The table below lists the change in volume per atom and distance to the site's neighbours of 11 point defects in crystals that contain bismuth, all calculated with r2SCAN+D3(BJ) in the unnamed plane-wave code.

```
crystal,crystal structure,defect,change in volume (%),mean distance to neighbours (Å)
BiSb3Te6,P1,"Cl-doped, cell of 30 atoms",-0.427,3.2166
BiTeF,P6_3mc,"As-doped, cell of 24 atoms",-3.970,2.8137
Bi2Sb4Te9,Cm,"P-doped, cell of 30 atoms",-2.230,2.9852
Bi2Se3,R-3m,"Ca-doped, cell of 35 atoms",-1.083,2.9518
Bi3Te2S,P-3m1,"Sb-doped, cell of 36 atoms",-0.368,3.0962
Mg3BiSb,P3m1,"In-doped, −0.8% biaxial strain in the (0001) plane, cell of 30 atoms",0.729,3.1802
Bi3Se4,R-3m,"P-doped, cell of 28 atoms",-1.127,2.9625
Bi2Te3,R-3m,"Mn-doped, cell of 35 atoms",-2.371,2.9060
Bi2Sb2Te5S,Cm,"Sn-doped, cell of 30 atoms",-0.325,3.0836
Bi2Te2S,R-3m,14.3% Si,-0.881,2.9399
Bi2TeI,R-3m,"As-doped, cell of 32 atoms",-2.311,2.8323
```

Among the crystals in the table, Cl-doped BiSb3Te6 has the largest distance to the site's neighbours at 3.2166 Å, and As-doped BiTeF has the smallest at 2.8137 Å. As a rule of thumb for this set, the larger the change in volume per atom, the larger the distance to the site's neighbours, with some exceptions. The trend does not hold for Bi2Te2S with 14.3% Si and P-doped Bi2Sb4Te9. Bi2Te2S with 14.3% Si has a larger change in volume per atom than P-doped Bi2Sb4Te9 (-0.881 % and -2.230 %). Its distance to the site's neighbours of 2.9399 Å is still smaller than the 2.9852 Å of P-doped Bi2Sb4Te9. Sn-doped Bi2Sb2Te5S and Cl-doped BiSb3Te6 form another exception. The change in volume per atom of Sn-doped Bi2Sb2Te5S is -0.325 % and that of Cl-doped BiSb3Te6 is -0.427 %, so Sn-doped Bi2Sb2Te5S has the larger change in volume per atom of the two. Its distance to the site's neighbours, however, is smaller: 3.0836 Å for Sn-doped Bi2Sb2Te5S against 3.2166 Å for Cl-doped BiSb3Te6. Of the crystals in the table, 4 contain antimony. Their mean distance to the site's neighbours is 3.1164 Å, while the rest average 2.9289 Å.